For each of 7 crystals with the zinc-blende structure, the file records the density and lattice parameter a as calculated with LDA using VASP.

\begin{tabular}{lrr}
\hline
crystal & density (g/cm³) & a (Å) \\
\hline
KBr & 2.179 & 7.13 \\
KCl & 1.581 & 6.79 \\
NaCl & 1.771 & 6.03 \\
LiCl & 1.872 & 5.32 \\
HfB & 9.245 & 5.14 \\
NaH & 1.225 & 5.07 \\
SiC & 3.280 & 4.33 \\
\hline
\end{tabular}

Within this table, density and lattice parameter a show no clear relationship. KBr has the largest lattice parameter a of all entries, at 7.13 Å. At the other end is SiC, with 4.33 Å.